For 8 films with (11-20) faces, we calculated the band gap and surface energy. The calculations used PBE and were carried out in the unnamed code.

```
crystal           crystal structure   film  band gap (eV)  surface energy (J/m²)
TaVC2(11-20)                   R-3m  6.2 Å          0.000                    3.2
Co4Ni2Rh(11-20)                 R3m  5.1 Å          0.000                    2.2
CoNiRuGe6(11-20)               P3m1  8.1 Å          0.000                    0.9
LiSiGe(11-20)                   R3m  7.7 Å          0.000                    0.7
In2SbP(11-20)                  R-3m  8.0 Å          0.000                    0.4
CdSnTe3(11-20)                  R3m  6.6 Å          0.000                    0.2
LiGaTe2(11-20)                  R3m  6.6 Å          1.125                    0.2
HgZnTe2(11-20)                  R3m  9.0 Å          1.027                    0.1
```

The surface energy spans a range from 0.1 J/m² for HgZnTe2(11-20) to 3.2 J/m² for TaVC2(11-20). Crystals with a higher surface energy tend to have a smaller band gap. LiGaTe2(11-20) and HgZnTe2(11-20) break the pattern. The surface energy of LiGaTe2(11-20), 0.2 J/m², is higher than the 0.1 J/m² of HgZnTe2(11-20). Even so, its band gap is larger: 1.125 eV against 1.027 eV. Split the table in two. The 3 crystals that contain tellurium average 0.2 J/m² in surface energy, and the remaining ones average 1.5 J/m².